Calculated values of effective hole mass and minimum direct gap are given below for 6 crystals of 5 elements. All were obtained with PBE+D3(BJ) using CP2K 2026.2. Prior to these calculations, all structures were relaxed using PBEsol.

| crystal | hole mass (mₑ) | minimum direct gap (eV) |
|---|---|---|
| CaLiSiHO4 (P2_1) | 1.61 | 5.3 |
| CaLiGeHO4 (P2_1) | 1.78 | 4.3 |
| NaZnSiHO4 (P2_12_12_1) | 2.13 | 3.6 |
| Cs2Ag2SiGeO6 (C2) | 1.21 | 1.7 |
| Rb2Ag2SiGeO6 (C2) | 1.17 | 1.6 |
| ZnHgSiSe2S2 (P-4) | 0.58 | 1.5 |

Where the minimum direct gap is larger, the effective hole mass is, as a rule, larger too. An exception is formed by CaLiSiHO4 and NaZnSiHO4: the minimum direct gap of CaLiSiHO4 (5.3 eV) is larger than that of NaZnSiHO4 (3.6 eV), yet its effective hole mass (1.61 mₑ) is smaller than that of NaZnSiHO4 (2.13 mₑ).